### Mean nearest-neighbour distance, band gap and surface energy across films with (11-20) faces

The table below lists the mean nearest-neighbour distance, band gap and surface energy of 10 films with (11-20) faces, all calculated with PBEsol in GPAW.

```
crystal          crystal structure    film  mean nearest-neighbour distance (Å)  band gap (eV)  surface energy (J/m²)
GaBSb2(11-20)                 P3m1   6.0 Å                                2.227          0.000                  0.374
CuRhO2(11-20)                 R-3m   7.7 Å                                1.873          0.000                  1.411
Ba2Ag2CS(11-20)              P-6m2   4.3 Å                                2.343          0.000                  0.465
ScInSe3(11-20)            P6_3/mmc   4.3 Å                                2.586          1.502                  0.271
Pb3Se2S(11-20)               P-3m1   4.3 Å                                2.751          1.562                  0.267
Hg2TeS(11-20)                 P3m1   4.4 Å                                2.524          1.584                  0.103
GaCuTeS(11-20)                 R3m   4.0 Å                                2.303          1.701                  0.279
ZnSe(11-20)               wurtzite  11.9 Å                                2.402          1.896                  0.374
KBiS2(11-20)                  R-3m   8.2 Å                                2.709          2.002                  0.358
NaAgBrCl(11-20)                R3m   4.1 Å                                2.619          2.690                  0.215
```

Of all the entries, Hg2TeS(11-20) has the lowest surface energy (0.103 J/m²), while CuRhO2(11-20) has the highest (1.411 J/m²). As a rough rule, crystals with a higher surface energy here tend to have a smaller mean nearest-neighbour distance, though not in every case. KBiS2(11-20) and Hg2TeS(11-20) go against the trend. The surface energy is higher for KBiS2(11-20) (0.358 J/m² versus 0.103 J/m²), but the mean nearest-neighbour distance of KBiS2(11-20) (2.709 Å) is larger than that of Hg2TeS(11-20) (2.524 Å).